For 9 point defects in crystals that contain germanium, the table gives the change in volume per atom, maximum gap near the Fermi level and distance to the site's neighbours that r2SCAN calculations in GPAW yield.

| crystal | crystal structure | defect | change in volume (%) | max. gap near the Fermi level (eV) | mean distance to neighbours (Å) |
|---|---|---|---|---|---|
| HfGeSn2O8 | Immm | In-doped, cell of 24 atoms | 1.46 | 2.3 | 2.1329 |
| GeC | P3m1 | 5% Sb | 1.62 | 2.0 | 2.0878 |
| SiGeN2O | P2_1 | 25% As | 4.40 | 1.9 | 2.3369 |
| GeO2 | rutile | 6.25% F | 3.64 | 1.7 | 2.0674 |
| CdGeP2 | I-42d | 12.5% In | 1.00 | 1.0 | 2.5643 |
| Si4Ge | Cm | P-doped, cell of 30 atoms | −0.70 | 0.8 | 2.3633 |
| ZnGeAs2 | I-42d | 25% Cu | −1.40 | 0.5 | 2.3618 |
| Si3Ge5 | P3m1 | 5% Al | 0.28 | 0.4 | 2.4396 |
| Si3Ge | P3m1 | 25% As | −0.05 | 0.3 | 2.4378 |

The smallest maximum gap near the Fermi level belongs to Si3Ge with 25% As (0.3 eV), the largest maximum gap near the Fermi level to In-doped HfGeSn2O8 (2.3 eV). In most cases, a crystal with a larger maximum gap near the Fermi level also shows a larger change in volume per atom.

Compare In-doped HfGeSn2O8 with SiGeN2O with 25% As: the maximum gap near the Fermi level is 2.3 eV for In-doped HfGeSn2O8 and 1.9 eV for SiGeN2O with 25% As, while the change in volume per atom is 1.46 % and 4.40 %. So the crystal with the larger maximum gap near the Fermi level here has the smaller change in volume per atom. On average, the maximum gap near the Fermi level is 2.0 eV for the 3 crystals that contain oxygen and 0.8 eV for the rest.